The table lists the ionisation energy, electron affinity, minimum direct gap and surface energy relative to the bulk and H2 of 7 films with (001) faces that contain germanium. All values were calculated with PBE in GPAW 26.7.0.

| crystal | crystal structure | film | ionisation energy (eV) | electron affinity (eV) | minimum direct gap (eV) | surface energy against bulk and H2 (J/m²) |
|---|---|---|---|---|---|---|
| SiGe2(001) | Cmcm | 9.9 Å, H-capped | 4.4 | 3.93 | 0.5 | 0.232 |
| Ge(001) | diamond | 17.3 Å, H-capped | 4.5 | 4.11 | 0.4 | 0.632 |
| Si2Ge(001) | C2/c | 9.7 Å, H-capped | 4.5 | 3.72 | 0.9 | 0.155 |
| SiGe4(001) | C2/m | 16.5 Å, H-capped | 4.6 | 3.77 | 0.8 | 0.532 |
| SiGe(001) | Pmma | 16.8 Å, H-capped | 4.6 | 3.80 | 0.8 | 0.683 |
| SiGe2Sn(001) | C2/m | 7.1 Å, H-capped | 4.7 | 3.75 | 1.0 | 0.489 |
| Si3Ge(001) | C2/m | 6.7 Å, H-capped | 5.2 | 3.50 | 1.8 | 0.488 |

The largest minimum direct gap in the table is that of Si3Ge(001), 1.8 eV. The smallest is that of Ge(001), 0.4 eV. There is a tendency for the electron affinity to decrease as the minimum direct gap increases. For SiGe2Sn(001) and Si2Ge(001) the order is not as expected. SiGe2Sn(001) has a larger minimum direct gap (1.0 eV against 0.9 eV) and a larger electron affinity (3.75 eV against 3.72 eV).